For 7 crystals of space group P2_1/c that contain germanium, we calculated the formation energy, density and lattice parameter a with r2SCAN, using the unnamed code, and collect the results here.

| crystal | formation energy (eV/atom) | density (g/cm³) | a (Å) |
|---|---|---|---|
| Ca2GeO4 | -2.765 | 3.6 | 5.857 |
| TiGeO4 | -2.529 | 5.2 | 5.374 |
| ZrGeO4 | -2.668 | 5.7 | 5.513 |
| HfGeO4 | -2.712 | 8.0 | 5.499 |
| Rh2SiGe | -0.707 | 8.8 | 6.581 |
| CoPdGe2 | -0.256 | 9.0 | 6.825 |
| PdIrGe2 | -0.418 | 11.7 | 7.157 |

Of all entries, CoPdGe2 has the highest formation energy, at -0.256 eV/atom, and Ca2GeO4 the lowest, at -2.765 eV/atom. Crystals with a higher formation energy tend to have a higher density as well. Compare TiGeO4 and HfGeO4: TiGeO4 has the higher formation energy, -2.529 eV/atom against -2.712 eV/atom, yet its density of 5.2 g/cm³ is lower than the 8.0 g/cm³ found for HfGeO4.